Computed values of ionisation energy and electron affinity for films that contain oxygen

The ionisation energy and electron affinity of 19 films that contain oxygen were calculated with PBEsol by means of Quantum ESPRESSO 7.5. The values are reported in the table below.

```
crystal         crystal structure                     film  ionisation energy (eV)  electron affinity (eV)
SnO2(101)                  rutile                    8.0 Å                     7.3                   6.473
AgIO4(100)                  I-42m                   10.4 Å                     6.8                   6.432
HfSnO4(010)                  Cmmm                   13.6 Å                     7.4                   5.573
CdAs2O6(11-20)              P-31m                    4.9 Å                     7.7                   5.344
In2O3(0001)                  R-3c                    7.2 Å                     6.7                   5.152
HfSiO4(110)                 F-43m                    8.7 Å                     5.9                   5.021
AlGaO3(001)                  C2/m                   16.7 Å                     6.7                   4.762
TiO2(100)                    C2/m                   17.5 Å                     7.5                   4.728
Zr3W2O10(110)                   –    7 Å, W at the surface                     4.9                   4.650
AlGa2InO6(100)                  –  12 Å, In at the surface                     6.6                   4.251
ZrTiO4(100)                  Pmma                    5.8 Å                     6.5                   4.249
Mg4ZnO5(100)                 C2/m                    8.6 Å                     4.4                   4.232
ScInO3(100)                  C2/m                   23.0 Å                     6.2                   4.095
Ti3Ta2O10(001)                  –   7 Å, Ta at the surface                     3.6                   3.501
Ba3In2O6(101)              I4/mmm                    4.1 Å                     4.5                   3.244
Al5InO9(0001)                   –  13 Å, In at the surface                     4.5                   2.433
BaSrHf2O6(100)              I-42m                    8.7 Å                     5.8                   2.303
BaSnO2(010)                P2_1/c                   16.4 Å                     3.5                   1.738
CaO(001)                rock salt                   11.9 Å                     4.1                   1.059
```

The ionisation energy tends to be higher where the electron affinity is larger. The tendency does not hold for Mg4ZnO5(100) and BaSrHf2O6(100). Here Mg4ZnO5(100) has the larger electron affinity (4.232 eV, against 2.303 eV for BaSrHf2O6(100)), but its ionisation energy, 4.4 eV, is lower than the 5.8 eV found for BaSrHf2O6(100). At one end of the range lies CdAs2O6(11-20), with an ionisation energy of 7.7 eV, and at the other end lies BaSnO2(010), with an ionisation energy of 3.5 eV.